## Films that contain nickel: density of states near the Fermi level, surface energy and mean nearest-neighbour distance

This table covers 15 films that contain nickel. Its columns give the density of states near the Fermi level, surface energy and mean nearest-neighbour distance. The numbers come from PBEsol calculations run in VASP.

| crystal | crystal structure | film | DOS within 0.2 eV of the Fermi level (states/eV per atom) | surface energy (J/m²) | mean nearest-neighbour distance (Å) |
|---|---|---|---|---|---|
| NiSi(100) | Pnma | 10.3 Å | 0.4 | 2.43 | 2.263 |
| AlNi(101) | CsCl type | 12.2 Å | 0.4 | 1.80 | 2.447 |
| Al5NiAg2(110) | Pmm2 | 11.6 Å | 0.4 | 0.80 | 2.576 |
| CoNi4(001) | C2/m | 5.2 Å | 1.5 | 2.71 | 2.380 |
| AlNiCu(110) | I4mm | 4.1 Å | 0.5 | 1.66 | 2.401 |
| NiPtSi2(110) | P4mm | 6.9 Å | 0.3 | 0.99 | 2.350 |
| NiPdBi2(11-20) | P-3m1 | 8.4 Å | 0.6 | 0.87 | 2.640 |
| CoNi3Si4(110) | Pmc2_1 | 8.5 Å | 0.4 | 2.35 | 2.230 |
| NiS(10-10) | NiAs type | 8.8 Å | 0.7 | 0.64 | 2.301 |
| GaNiIrBi(010) | Pmn2_1 | 10.5 Å | 0.7 | 1.52 | 2.487 |
| Mg4Ni3(001) | C2/m | 5.3 Å | 0.8 | 1.29 | 2.434 |
| Al4Co2NiPt(110) | P4/mmm | 4.0 Å | 1.0 | 2.13 | 2.469 |
| NiPd(100) | C2/m | 8.5 Å | 1.6 | 1.86 | 2.500 |
| CoNiMoSi3(11-20) | R3m | 5.7 Å | 0.7 | 2.15 | 2.288 |
| NiTe(10-10) | NiAs type | 10.3 Å | 0.6 | 0.62 | 2.567 |

Let us start with the density of states near the Fermi level. NiPd(100) has the highest density of states near the Fermi level in the table, at 1.6 states/eV per atom. NiPtSi2(110) has the lowest, at 0.3 states/eV per atom. The mean nearest-neighbour distance does not rise or fall in any clear way with the density of states near the Fermi level. For these crystals, the two seem unrelated. The table contains 4 crystals that contain silicon. For these, the mean density of states near the Fermi level comes to 0.5 states/eV per atom. For all others it comes to 0.8 states/eV per atom.